The densities of states near the Fermi level given here for 11 crystals that contain sulfur are computed values. They come from PBE calculations carried out with SIESTA. All calculations start from structures that rev-vdW-DF2 had already relaxed. The mean atomic mass in the table comes from the formula alone. No calculation was needed for it.

<table>
<tr><th>crystal</th><th>structure</th><th>DOS within 0.2 eV of the Fermi level (states/eV per atom)</th><th>mean atomic mass (u)</th></tr>
<tr><td>NiPtS2</td><td>R3m</td><td>0.59</td><td>79</td></tr>
<tr><td>NiPt3S4</td><td>R3m</td><td>0.57</td><td>97</td></tr>
<tr><td>PtMoS4</td><td>P2/m</td><td>0.56</td><td>70</td></tr>
<tr><td>VSnSe2S2</td><td>P3m1</td><td>0.42</td><td>65</td></tr>
<tr><td>NbSnSe2S2</td><td>P3m1</td><td>0.41</td><td>72</td></tr>
<tr><td>ReSnSe2S2</td><td>P3m1</td><td>0.38</td><td>88</td></tr>
<tr><td>MnWSe2S2</td><td>P3m1</td><td>0.38</td><td>77</td></tr>
<tr><td>TaSnSe2S2</td><td>P3m1</td><td>0.35</td><td>87</td></tr>
<tr><td>MoSn2Se4S2</td><td>P-3m1</td><td>0.22</td><td>79</td></tr>
<tr><td>VWSe2S2</td><td>P3m1</td><td>0.21</td><td>76</td></tr>
<tr><td>PbSnS3</td><td>R3m</td><td>0.15</td><td>84</td></tr>
</table>

Within this set, the mean atomic mass does not follow the density of states near the Fermi level in any evident way. In the series VSnSe2S2 0.42 states/eV per atom, NbSnSe2S2 0.41 states/eV per atom, TaSnSe2S2 0.35 states/eV per atom, one element moves down its group. The density of states near the Fermi level falls at each step. Splitting the table helps here. The 3 crystals that contain platinum average 0.57 states/eV per atom in density of states near the Fermi level, and the rest average 0.32 states/eV per atom.